Exercise: ionisation energy and electron affinity for a set of films with (010) faces

Using SIESTA with PW91, the ionisation energy and electron affinity were calculated for each of 6 films with (010) faces, and the table records the results. Before these calculations, the crystal structures had been relaxed with r2SCAN.

| crystal | crystal structure | film | ionisation energy (eV) | electron affinity (eV) |
|---|---|---|---|---|
| SrCaZn4P4(010) | C2/m | 8.0 Å | 3.79 | 2.3 |
| ScIn2Cu3O6(010) | C2/m | 14.8 Å | 4.40 | 3.6 |
| Pb5Se2S3(010) | Immm | 9.2 Å | 4.52 | 3.6 |
| AlGaIn2Sb4(010) | Cm | 4.5 Å | 4.80 | 3.6 |
| Cu2SnS3(010) | Cc | 5.8 Å | 4.87 | 4.8 |
| AlGaS3(010) | Cc | 6.4 Å | 5.86 | 3.7 |

In this set, the ionisation energy ranged from 3.79 eV for SrCaZn4P4(010) to 5.86 eV for AlGaS3(010). Crystals with a higher ionisation energy mostly had a larger electron affinity as well, though the tendency was not strict. One exception was AlGaS3(010). Its ionisation energy of 5.86 eV was higher than the 4.87 eV of Cu2SnS3(010), but its electron affinity of 3.7 eV was smaller than the 4.8 eV of Cu2SnS3(010). For AlGaIn2Sb4(010) and Cu2SnS3(010), the ionisation energy hardly differed (4.80 eV against 4.87 eV), yet the electron affinity was 3.6 eV for the first and 4.8 eV for the second. For the 3 entries that contain sulfur, the mean ionisation energy came to 5.08 eV, whereas the other entries gave 4.33 eV.